Listed below are 14 crystals of space group R-3m together with their density and volume per atom. These values were obtained from RPBE calculations in SIESTA.

| crystal | density (g/cm³) | volume per atom (Å³) |
|---|---|---|
| PtRh | 16.340 | 15.1 |
| ZrSn3S8 | 3.825 | 25.5 |
| Nb7Ni6 | 8.635 | 14.8 |
| AgAu4 | 15.886 | 18.7 |
| Si4Sn | 3.204 | 24.0 |
| CuAg2O2 | 7.891 | 13.1 |
| Zr2CN | 6.742 | 12.8 |
| RhRu | 11.947 | 14.2 |
| CuAu4 | 15.993 | 17.7 |
| Ti2SiC | 4.200 | 13.4 |
| Zr5CN4 | 6.938 | 12.5 |
| Mg2Al3InS8 | 2.854 | 20.8 |
| LiAu4 | 14.752 | 17.9 |
| Al2PN | 3.339 | 12.3 |

Of the crystals in the table, ZrSn3S8 has the largest volume per atom, at 25.5 Å³, and Al2PN has the smallest, at 12.3 Å³. Within this set of crystals, the density shows no evident dependence on the volume per atom. The density of a crystal is its mean atomic mass divided by its volume per atom. For mass in u and volume in Å³, a factor of 1.6605 converts the result to g/cm³. Averaged over the 3 crystals that contain nitrogen, the volume per atom is 12.5 Å³. For the others, the average is 17.7 Å³.

Calculations with RPBE usually overestimate the volume slightly, and the density is accordingly slightly underestimated.